For 6 crystals of space group P-6m2 that contain lead we calculated the maximum zone-centre phonon frequency without LO shift and elastic constant C11 with MACE-MPA-0 in MACE 0.3.16, and the table collects the results.

```json
[
  {"crystal": "InAgPb2", "max. phonon at Γ, no LO shift (cm⁻¹)": 135.21, "C11 (GPa)": 40},
  {"crystal": "Fe2SnPb", "max. phonon at Γ, no LO shift (cm⁻¹)": 201.09, "C11 (GPa)": 158},
  {"crystal": "Pt4GePb", "max. phonon at Γ, no LO shift (cm⁻¹)": 167.85, "C11 (GPa)": 182},
  {"crystal": "Zr4ZnPbC2", "max. phonon at Γ, no LO shift (cm⁻¹)": 446.52, "C11 (GPa)": 220},
  {"crystal": "Hf4ZnPbC2", "max. phonon at Γ, no LO shift (cm⁻¹)": 439.01, "C11 (GPa)": 258},
  {"crystal": "Ti4ZnPbC2", "max. phonon at Γ, no LO shift (cm⁻¹)": 491.14, "C11 (GPa)": 268}
]
```

If you sort by maximum zone-centre phonon frequency without LO shift, the elastic constant C11 tends to climb along with it. It is a tendency, not a strict rule. Fe2SnPb and Pt4GePb go against the trend. Fe2SnPb has the higher maximum zone-centre phonon frequency without LO shift of the two (201.09 cm⁻¹ versus 167.85 cm⁻¹), but its elastic constant C11 of 158 GPa is lower than the 182 GPa we get for Pt4GePb. The elastic constant C11 spans from 40 GPa for InAgPb2 up to 268 GPa for Ti4ZnPbC2. In the series Ti4ZnPbC2 268 GPa, Zr4ZnPbC2 220 GPa, Hf4ZnPbC2 258 GPa we swap one element for the next one down its group, and the elastic constant C11 doesn't follow a steady rise or fall.